Point defects in crystals that contain zirconium compared by gap between filled and empty levels and outward shift of the neighbours

We calculated the gap between filled and empty levels and outward shift of the neighbours of 8 point defects in crystals that contain zirconium with PBE, using Quantum ESPRESSO 7.5, and collected the results in the table below.

| crystal | crystal structure | defect | gap between filled and empty levels (eV) | mean outward shift of neighbours (Å) |
|---|---|---|---|---|
| ZrHf3O8 | Amm2 | Zr-on-Hf antisite (site 2 of 2), cell of 24 atoms | 4.364 | 0.018 |
| Zr3HfO8 | P-4m2 | Hf-on-Zr antisite (site 1 of 2), cell of 48 atoms | 4.157 | -0.004 |
| BaZrO3 | Cmmm | Ba-on-Zr antisite, +0.8% biaxial strain in the (110) plane, cell of 30 atoms | 3.232 | 0.233 |
| ZrTiO4 | I-4m2 | Ti-on-Zr antisite, cell of 30 atoms | 2.311 | -0.101 |
| ZrO2 | I4_1/amd | Zr vacancy, cell of 29 atoms | 0.489 | 0.218 |
| Li2ZrMoO6 | R3 | Mo-on-Zr antisite, cell of 40 atoms | 0.000 | -0.132 |
| ZrHfSi2O8 | I-4m2 | Si vacancy (site 2 of 2), cell of 35 atoms | 0.000 | 0.075 |
| Zr3Ge3N8 | R3 | N vacancy (next to 3 Ge), cell of 27 atoms | 0.000 | 0.067 |

We see no clear link between the outward shift of the neighbours and the gap between filled and empty levels for these crystals. If we take only the 3 crystals that contain hafnium, the mean gap between filled and empty levels is 2.840 eV. For the rest it is 1.206 eV.